This entry collects band gaps of 8 crystals of space group Cmmm that contain oxygen. We calculated everything with PBE, using FLEUR. Structures come from an earlier relaxation with LDA. The column for mean atomic mass is just taken from the formula, no calculation involved.

```
crystal	band gap (eV)	mean atomic mass (u)
HfSiO4	2.0	45.1
HfGeO4	1.8	52.5
NbRuO4	0.0	43.0
ZrSnO4	2.4	45.7
NbSiO4	0.0	30.8
TiGeO4	1.3	30.7
MoGeO4	0.0	38.8
HfSnO4	2.6	60.2
```

On the whole, crystals with a larger band gap also have a higher mean atomic mass, though not every pair follows this. Not every pair follows it. For TiGeO4 the band gap is 1.3 eV and for NbRuO4 it is 0.0 eV, but the mean atomic mass of TiGeO4 (30.7 u) is lower than that of NbRuO4 (43.0 u). Down the group the band gap goes back and forth, as HfSiO4 2.0 eV, HfGeO4 1.8 eV, HfSnO4 2.6 eV shows. On average, the band gap is 2.1 eV for the 3 crystals that contain hafnium and 0.7 eV for the others.